### Table of volume per atom, bulk modulus, elastic constant C13 and elastic constant C11: crystals that contain oxygen

We calculated volume per atom, bulk modulus, elastic constant C13 and elastic constant C11 for 9 crystals that contain oxygen with SevenNet-0, running SevenNet 0.13.0. The values follow.

```json
[
  {"crystal": "LaGa2BiO6", "structure": "P-3m1", "volume per atom (Å³)": 14.16, "bulk modulus (GPa)": 144, "C13 (GPa)": 130.97, "C11 (GPa)": 164.8},
  {"crystal": "MgCdCu2O4", "structure": "P3m1", "volume per atom (Å³)": 12.61, "bulk modulus (GPa)": 116, "C13 (GPa)": 97.15, "C11 (GPa)": 126.9},
  {"crystal": "BaNaTi2O6", "structure": "P4/mmm", "volume per atom (Å³)": 12.50, "bulk modulus (GPa)": 156, "C13 (GPa)": 100.85, "C11 (GPa)": 258.8},
  {"crystal": "ScAlCu2O4", "structure": "P312", "volume per atom (Å³)": 11.62, "bulk modulus (GPa)": 138, "C13 (GPa)": 90.91, "C11 (GPa)": 197.9},
  {"crystal": "La2LuY3O9", "structure": "P3m1", "volume per atom (Å³)": 14.58, "bulk modulus (GPa)": 129, "C13 (GPa)": 91.04, "C11 (GPa)": 200.9},
  {"crystal": "Sr2Ir3O8", "structure": "R-3m", "volume per atom (Å³)": 14.42, "bulk modulus (GPa)": 110, "C13 (GPa)": 75.39, "C11 (GPa)": 190.4},
  {"crystal": "La2AlGaO6", "structure": "R-3", "volume per atom (Å³)": 11.66, "bulk modulus (GPa)": 167, "C13 (GPa)": 96.72, "C11 (GPa)": 279.0},
  {"crystal": "Al3BiO6", "structure": "R3", "volume per atom (Å³)": 10.17, "bulk modulus (GPa)": 159, "C13 (GPa)": 75.27, "C11 (GPa)": 318.1},
  {"crystal": "La2ScInO6", "structure": "R3", "volume per atom (Å³)": 14.32, "bulk modulus (GPa)": 114, "C13 (GPa)": 69.91, "C11 (GPa)": 231.8}
]
```

The largest volume per atom is that of La2LuY3O9, at 14.58 Å³, and the smallest is that of Al3BiO6, at 10.17 Å³. Broadly, volume per atom falls as bulk modulus rises.

BaNaTi2O6 and ScAlCu2O4 go against this tendency. The bulk modulus of BaNaTi2O6 is 156 GPa and that of ScAlCu2O4 is 138 GPa, but the volume per atom of BaNaTi2O6, 12.50 Å³, is larger than that of ScAlCu2O4, 11.62 Å³. Mean volume per atom: 11.15 Å³ for the 3 crystals that contain aluminium, 13.77 Å³ for the others.